### Effective electron mass, maximum zone-centre phonon frequency without LO shift and electronic permittivity calculated for crystals of three elements

We consider 8 crystals of three elements. Their effective electron mass, maximum zone-centre phonon frequency without LO shift and electronic permittivity were calculated at the PBE level with VASP and are listed in the table.

| crystal | electron mass (mₑ) | max. phonon at Γ, no LO shift (cm⁻¹) | electronic relative permittivity |
|---|---|---|---|
| Zr2GeO6 (C222) | 0.7 | 935.3 | 2.76 |
| HfSi5N8 (R-3m) | 0.5 | 921.7 | 6.23 |
| CaWO4 (I4_1/a) | 3.1 | 889.4 | 3.76 |
| SrSnO3 (I4/mcm) | 0.3 | 707.2 | 4.52 |
| Li8Se3O (Pm-3m) | 0.4 | 531.4 | 4.22 |
| Mg4PCl5 (P-62m) | 0.3 | 367.7 | 3.31 |
| Mg3Se2S (Imm2) | 0.2 | 320.1 | 4.45 |
| Cs2BrCl (R-3m) | 0.4 | 108.7 | 2.44 |

In general, the maximum zone-centre phonon frequency without LO shift is higher where the effective electron mass is larger, with some exceptions. An example that departs from the trend is Cs2BrCl. Its effective electron mass of 0.4 mₑ lies above the 0.3 mₑ of SrSnO3, yet its maximum zone-centre phonon frequency without LO shift is lower: 108.7 cm⁻¹ against 707.2 cm⁻¹. The values of the effective electron mass span a range between Mg3Se2S, at 0.2 mₑ, and CaWO4, at 3.1 mₑ.